The table summarizes the work function, surface energy and density of states near the Fermi level computed for 7 films with (001) faces, using the PBE method as implemented in GPAW.

| crystal | crystal structure | film | work function (eV) | surface energy (J/m²) | DOS within 0.2 eV of the Fermi level (states/eV per atom) |
|---|---|---|---|---|---|
| PdSe2(001) | Pa-3 | 6.2 Å | 5.11 | 0.174 | 0.2 |
| PtIrSi2(001) | P2_1/m | 18.3 Å | 4.71 | 1.841 | 0.2 |
| RhSi(001) | P2_1/c | 5.1 Å | 4.57 | 1.390 | 0.5 |
| Al4Ni3(001) | C2/m | 9.1 Å | 4.45 | 1.406 | 0.6 |
| Hf2Cd(001) | I4/mmm | 20.6 Å | 4.17 | 2.521 | 1.0 |
| TaAl12(001) | Im-3 | 7.7 Å | 4.17 | 1.026 | 0.4 |
| Ta(001) | bcc | 13.3 Å | 3.82 | 2.475 | 1.0 |

The largest work function is found for PdSe2(001) (5.11 eV), the smallest for Ta(001) (3.82 eV). In most cases, the density of states near the Fermi level is lower where the work function is larger. One counterexample is found in Al4Ni3(001), whose work function is larger than that of TaAl12(001) (4.45 eV against 4.17 eV) while its density of states near the Fermi level is higher (0.6 states/eV per atom against 0.4 states/eV per atom).